I ran WC calculations in Elk for 8 crystals of space group Imm2, and the table gives their band gaps. The geometries come from a prior relaxation carried out with r2SCAN. Unlike the other columns, the mean atomic mass follows from the formula alone and needs no calculation.

| crystal | mean atomic mass (u) | band gap (eV) |
|---|---|---|
| Al2InSbP2 | 59 | 0.245 |
| B3Sb2As | 58 | 0.634 |
| Al2InAsP2 | 51 | 1.135 |
| TiTaN2 | 64 | 0.000 |
| B3AsP2 | 28 | 1.054 |
| TaNbN2 | 75 | 0.000 |
| Ta2AsP | 117 | 0.000 |
| NiCuRu | 74 | 0.000 |

The mean band gap is 0.706 eV for the 4 crystals that contain arsenic and 0.061 eV for all other crystals in the table. Where the band gap is larger, the mean atomic mass is mostly lower. Against this trend, Al2InAsP2 has a mean atomic mass of 51 u, which is higher than the 28 u of B3AsP2, although its band gap of 1.135 eV is larger than the 1.054 eV of B3AsP2.